Computed electron affinity, minimum direct gap and ionisation energy of films that contain aluminium

Each row is one of 9 films that contain aluminium. The columns give the electron affinity, minimum direct gap and ionisation energy. These are calculated values, obtained with HSE06 in VASP. The structures used here come from an earlier relaxation with PBEsol.

```
crystal	crystal structure	film	electron affinity (eV)	minimum direct gap (eV)	ionisation energy (eV)
YAlN2(11-20)	R-3m	8.0 Å	1.8	1.897	3.70
AlGa2Sb3(100)	Imm2	6.5 Å	4.7	0.882	4.96
Al3InBi3As(010)	Cm	4.4 Å	3.3	1.990	5.12
Al2GaAs3(100)	I-4m2	6.0 Å	4.8	1.248	5.68
InAlN2(110)	I-42d	5.0 Å	3.9	1.880	5.76
YAl4N5(100)	C2/m	13.0 Å	4.7	1.686	6.01
AlP(110)	zinc blende	3.9 Å	3.5	3.225	6.55
AlN(110)	zinc blende	6.2 Å	2.9	3.948	6.62
AlAgS2(110)	I-42d	9.9 Å	3.6	3.223	6.78
```

In most cases, the minimum direct gap is smaller where the electron affinity is larger. This is a tendency, not a rule. Compare AlP(110) and YAlN2(11-20). AlP(110) has the larger electron affinity, 3.5 eV against 1.8 eV. But its minimum direct gap is larger, 3.225 eV against 1.897 eV. The largest electron affinity belongs to Al2GaAs3(100) (4.8 eV). The smallest electron affinity belongs to YAlN2(11-20) (1.8 eV).